For 9 crystals of three elements, the table gives the density, density of states near the Fermi level, formation energy and mean nearest-neighbour distance, all calculated in VASP 6.6.1 at the LDA level.

| crystal | density (g/cm³) | DOS within 0.2 eV of the Fermi level (states/eV per atom) | formation energy (eV/atom) | mean nearest-neighbour distance (Å) |
|---|---|---|---|---|
| ZrHf4N5 (Immm) | 12.961 | 0.28 | −2.209 | 2.2255 |
| CoPdSi4 (P4/mmm) | 5.574 | 0.21 | −0.477 | 2.3279 |
| CrWB2 (Amm2) | 11.703 | 0.57 | −0.477 | 2.0093 |
| AgAu5Sn2 (Pm) | 15.259 | 0.26 | −0.078 | 2.8586 |
| Co2NiSn6 (P-3m1) | 8.752 | 0.38 | −0.205 | 2.6082 |
| GaHg3N (Pm-3m) | 11.335 | 0.50 | 0.736 | 2.5166 |
| LaHfPt2 (Amm2) | 14.259 | 0.62 | −0.977 | 2.8268 |
| Ti2AlN (P6_3/mmc) | 4.498 | 0.45 | −1.421 | 2.2353 |
| ScHgPd2 (Heusler) | 11.504 | 0.60 | −0.713 | 2.7802 |

The density of states near the Fermi level ranges from 0.21 states/eV per atom for CoPdSi4 up to 0.62 states/eV per atom for LaHfPt2. The formation energy doesn't follow the density of states near the Fermi level in any obvious pattern across this table.